## Results for crystals of the CsCl type: bulk modulus and density of states near the Fermi level

This table lists the bulk modulus and density of states near the Fermi level of 8 crystals of the CsCl type. All values were calculated with RPBE in VASP.

```
crystal	bulk modulus (GPa)	DOS within 0.2 eV of the Fermi level (states/eV per atom)
RuSi	248.7	0.13
TiRu	204.6	0.26
AlRu	196.5	0.83
PtSi	176.3	0.36
AlCo	169.3	0.45
NiSi	163.0	0.34
ZnAu	102.1	0.25
ZnCu	100.9	0.26
```

Of all crystals here, RuSi has the highest bulk modulus: 248.7 GPa. ZnCu has the lowest bulk modulus: 100.9 GPa. Sort the crystals by the density of states near the Fermi level, and the bulk modulus shows no clear pattern. The 3 crystals that contain ruthenium have a mean bulk modulus of 216.6 GPa. For the others the mean is 142.3 GPa.